Density and volume per atom of crystals of two elements

Listed below are 15 crystals of two elements with their density and volume per atom, as obtained from PET-MAD-S 1.6+D3(BJ) calculations in UPET. No calculation is required for the mean atomic mass, which is fixed by the formula.

```
crystal     structure  density (g/cm³)  volume per atom (Å³)  mean atomic mass (u)
BaF2         fluorite            4.954                  19.6                    58
TiO2           P6_222            2.255                  19.6                    27
GeO2            Fd-3m            2.817                  20.6                    35
Mg3As2          P-3m1            3.575                  20.7                    45
MgCl2            Pmma            2.327                  22.6                    32
SnS2            Fd-3m            4.390                  23.1                    61
MgS          P4_2/mnm            2.008                  23.3                    28
Mg2Sn    antifluorite            3.686                  25.1                    56
Rb2O     antifluorite            4.115                  25.1                    62
LaCl3          P6_3/m            3.866                  26.3                    61
CsF         rock salt            4.707                  26.8                    76
GeSe2           I-42d            4.741                  26.9                    77
SbBr3            P6_3            4.155                  36.1                    90
HfI4             P2/c            5.689                  40.1                   137
CsCl        rock salt            3.350                  41.7                    84
```

Among the listed crystals, the density of HfI4 is highest and that of MgS is lowest, with 5.689 g/cm³ and 2.008 g/cm³ respectively. Crystals with a higher density tend to have a higher mean atomic mass as well. An exception to this tendency is BaF2: its density is higher than that of CsCl (4.954 g/cm³ against 3.350 g/cm³), yet its mean atomic mass is lower (58 u against 84 u). The volume per atom is 41.7 Å³ for CsCl and 19.6 Å³ for BaF2. This difference is large enough to make CsCl the less dense crystal despite its heavier atoms. Averaged over the 4 crystals that contain magnesium, the density is 2.899 g/cm³. For the other crystals the average is 4.094 g/cm³.